### Point defects in crystals that contain zinc: substitution energy and maximum gap near the Fermi level

The table below lists the substitution energy and maximum gap near the Fermi level of 13 point defects in crystals that contain zinc, calculated with PBE in CP2K 2026.2.

| crystal | crystal structure | defect | substitution energy (eV) | max. gap near the Fermi level (eV) |
|---|---|---|---|---|
| ZnAl2O4 | spinel | Pb-doped, cell of 28 atoms | 7.954 | 1.6 |
| Mg3ZnO4 | R-3m | H-doped, cell of 72 atoms | 6.322 | 3.1 |
| MgZnO2 | P-6m2 | N-doped, cell of 32 atoms | 5.186 | 0.6 |
| Mg2Zn3CdO6 | P3m1 | H-doped, cell of 36 atoms | 4.847 | 0.5 |
| InGaZnO4 | R3m | N-doped, cell of 28 atoms | 4.793 | 0.7 |
| Li2Zn2AsP | R3m | C-doped, +1.2% biaxial strain in the (0001) plane, cell of 24 atoms | 3.692 | 0.5 |
| ZnS | wurtzite | P-doped, cell of 36 atoms | 2.481 | 1.9 |
| ZnCd3SeS3 | Pmm2 | As-doped, cell of 32 atoms | 2.286 | 0.7 |
| NbZn2BiN4 | Pm | Pb-doped, −0.75% biaxial strain in the (010) plane, cell of 32 atoms | 0.254 | 0.7 |
| Zn2CdO3 | P3m1 | Sn-doped, cell of 24 atoms | 0.005 | 0.4 |
| MgZn3O4 | P3m1 | Ga-doped, cell of 32 atoms | -0.120 | 1.0 |
| ZnSb2O4 | P4_2/mbc | B-doped, cell of 28 atoms | -0.136 | 2.0 |
| MgZn2O3 | Imm2 | Ga-doped, cell of 30 atoms | -0.155 | 1.3 |

At the upper end of the maximum gap near the Fermi level values is H-doped Mg3ZnO4 with 3.1 eV. At the lower end is Sn-doped Zn2CdO3 with 0.4 eV. In this set of crystals, the maximum gap near the Fermi level and the substitution energy do not appear to be related in any clear way. The 3 crystals that contain cadmium have a mean maximum gap near the Fermi level of 0.5 eV, against 1.3 eV for the others. Only neutral defects are considered here, and the energies assume exchange of atoms with the pure elements.